**Crystals of the Cu3Au type: elastic constant C11 and volume per atom**

The table lists the elastic constant C11 and volume per atom of 18 crystals of the Cu3Au type. All values were calculated with PET-OMat-S in UPET 0.3.1.

| crystal | C11 (GPa) | volume per atom (Å³) |
|---|---|---|
| LaPb3 | 64.5 | 30.924 |
| YPb3 | 44.5 | 29.394 |
| YIn3 | 67.8 | 25.318 |
| InCd3 | 41.4 | 24.224 |
| Mg3In | 51.5 | 22.574 |
| InAg3 | 78.3 | 19.001 |
| Mg3Pd | 66.2 | 18.628 |
| AgAu3 | 135.6 | 17.878 |
| MgAu3 | 128.9 | 17.779 |
| Nb3Cu | 100.9 | 16.876 |
| TaPd3 | 231.0 | 15.693 |
| ScIr3 | 309.6 | 15.357 |
| PdRh3 | 316.2 | 14.335 |
| Fe3Ag | 136.0 | 13.401 |
| Ni3Au | 241.2 | 12.555 |
| Co3Pt | 199.8 | 12.171 |
| NiCu3 | 196.6 | 11.483 |
| FeNi3 | 237.9 | 11.007 |

Volume per atom and elastic constant C11 tend to move in opposite directions. Where the volume per atom is larger, the elastic constant C11 is usually lower. Compare ScIr3 with NiCu3. The volume per atom is 15.357 Å³ for ScIr3 and 11.483 Å³ for NiCu3. The elastic constant C11, however, is 309.6 GPa for ScIr3 and 196.6 GPa for NiCu3, so that of ScIr3 is higher. Of all crystals listed, LaPb3 has the largest volume per atom (30.924 Å³). FeNi3 has the smallest volume per atom (11.007 Å³). Splitting the table helps here. The 3 crystals that contain nickel average 11.682 Å³ in volume per atom, and the rest average 19.570 Å³.